Below, the electron affinity, band gap and ionisation energy of 15 sheets that contain selenium are shown. These values were obtained from HSE06@PBE calculations in GPAW 26.7.0. Before these calculations, the structures had been relaxed with PBE+D3(BJ).

```json
[
  {"crystal": "SrSbSe3", "form": "2 layers", "electron affinity (eV)": 4.40, "band gap (eV)": 2.04, "ionisation energy (eV)": 6.4},
  {"crystal": "Ta2Se5", "form": "single layer", "electron affinity (eV)": 4.98, "band gap (eV)": 1.58, "ionisation energy (eV)": 6.6},
  {"crystal": "ZrHf2Se4S2", "form": "2 layers", "electron affinity (eV)": 4.73, "band gap (eV)": 1.32, "ionisation energy (eV)": 6.0},
  {"crystal": "GaSe", "form": "turned 180°, Se over a hollow", "electron affinity (eV)": 3.65, "band gap (eV)": 2.18, "ionisation energy (eV)": 5.8},
  {"crystal": "GaInSeS", "form": "turned 180°, Se over a hollow", "electron affinity (eV)": 4.43, "band gap (eV)": 1.85, "ionisation energy (eV)": 6.3},
  {"crystal": "HfSn3Se8", "form": "3 layers", "electron affinity (eV)": 5.59, "band gap (eV)": 0.82, "ionisation energy (eV)": 6.4},
  {"crystal": "ZnSe", "form": "single layer", "electron affinity (eV)": 3.18, "band gap (eV)": 3.38, "ionisation energy (eV)": 6.6},
  {"crystal": "As2Se3", "form": "3 layers", "electron affinity (eV)": 3.79, "band gap (eV)": 1.67, "ionisation energy (eV)": 5.5},
  {"crystal": "InSe", "form": "turned 180°, Se over a hollow", "electron affinity (eV)": 4.40, "band gap (eV)": 1.55, "ionisation energy (eV)": 6.0},
  {"crystal": "Hf2Se3S", "form": "2 layers", "electron affinity (eV)": 4.73, "band gap (eV)": 1.32, "ionisation energy (eV)": 6.1},
  {"crystal": "Hf4Se3S5", "form": "3 layers", "electron affinity (eV)": 4.81, "band gap (eV)": 1.56, "ionisation energy (eV)": 6.4},
  {"crystal": "HfSe2", "form": "2 layers", "electron affinity (eV)": 4.67, "band gap (eV)": 1.20, "ionisation energy (eV)": 5.9},
  {"crystal": "WSe2", "form": "single layer", "electron affinity (eV)": 3.10, "band gap (eV)": 2.19, "ionisation energy (eV)": 5.3},
  {"crystal": "ZrSeS", "form": "turned 180°, S over S", "electron affinity (eV)": 4.79, "band gap (eV)": 1.44, "ionisation energy (eV)": 6.2},
  {"crystal": "Bi2TeSe2", "form": "turned 180°, Se over Te", "electron affinity (eV)": 4.52, "band gap (eV)": 1.21, "ionisation energy (eV)": 5.7}
]
```

On the whole, the band gap is smaller in crystals whose electron affinity is larger. The trend is not without exceptions. One exception is Ta2Se5 compared with Bi2TeSe2: Ta2Se5 has the larger electron affinity of the two (4.98 eV against 4.52 eV), yet its band gap is larger (1.58 eV against 1.21 eV). Of all entries, the electron affinity of HfSn3Se8 is largest (5.59 eV). That of WSe2 is smallest (3.10 eV).